Values of formation energy, density and band gap are given for 8 crystals of space group Imm2. All were obtained from LDA calculations performed with VASP 6.6.1. The volumes here were calculated with LDA, which typically yields values slightly below the measured ones and hence slightly high densities.

```
crystal       formation energy (eV/atom)  density (g/cm³)  band gap (eV)
SrCdCuO3                          -1.734              6.8            0.0
CsRbAl2BrCl5                      -1.675              3.3            1.3
CsRbIn2BrCl5                      -1.566              3.8            0.7
CsRbGa2BrCl5                      -1.557              3.8            0.8
Mg2Sn3SeS4                        -0.858              4.7            0.0
YInAg2Au2                         -0.412             11.9            0.0
SiGe9                              0.005              5.1            0.2
Si5Sn                              0.064              3.3            0.2
```

The band gap decreases at every step of the series CsRbAl2BrCl5 1.3 eV, CsRbGa2BrCl5 0.8 eV, CsRbIn2BrCl5 0.7 eV, where a single element moves down its group. In general, the band gap is smaller where the density is higher.

Although CsRbGa2BrCl5 has a higher density than Si5Sn (3.8 g/cm³ and 3.3 g/cm³), its band gap of 0.8 eV is larger than the 0.2 eV of Si5Sn. Among the crystals, the 3 that contain chlorine average 0.9 eV in band gap, against 0.1 eV for the remainder.